**The minimum optical phonon frequency, lattice parameter a, lattice parameter b and bulk modulus of crystals of space group P2/m that contain boron**

Calculations with PET-OMat-S in UPET supplied the minimum optical phonon frequency, lattice parameter a, lattice parameter b and bulk modulus of the 11 crystals of space group P2/m that contain boron shown in the table.

```
crystal    min. optical phonon at Γ (cm⁻¹)  a (Å)  b (Å)  bulk modulus (GPa)
Sc2InBN4                               -91   5.46  3.409                96.9
ScGaInBN4                               43   5.53  3.461               111.2
TiTa2VB4                               143   5.47  3.200               217.9
MnMoB8                                 148   4.84  2.916               234.4
MnWB8                                  127   4.85  2.921               238.3
VMnB8                                  219   4.77  2.865               248.1
CrNiB8                                 192   4.74  2.912               248.3
CrCoB8                                 127   4.68  2.909               251.0
MnFeB8                                 265   4.61  2.925               256.2
MnCrB8                                 272   4.70  2.843               261.4
CrRuB8                                 213   4.81  2.926               262.1
```

ScGaInBN4 shows the largest lattice parameter b in the table (3.461 Å), while MnCrB8 shows the smallest lattice parameter b (2.843 Å). Crystals with a larger lattice parameter b generally have a larger lattice parameter a as well. MnFeB8 has a larger lattice parameter b than VMnB8 (2.925 Å against 2.865 Å), yet its lattice parameter a is smaller, at 4.61 Å against 4.77 Å. The 5 crystals that contain manganese have a mean lattice parameter b of 2.894 Å. For the others, the mean is 3.136 Å. Following common practice, the table gives imaginary phonon frequencies as negative numbers. A structure with such a frequency is not stable in the form shown.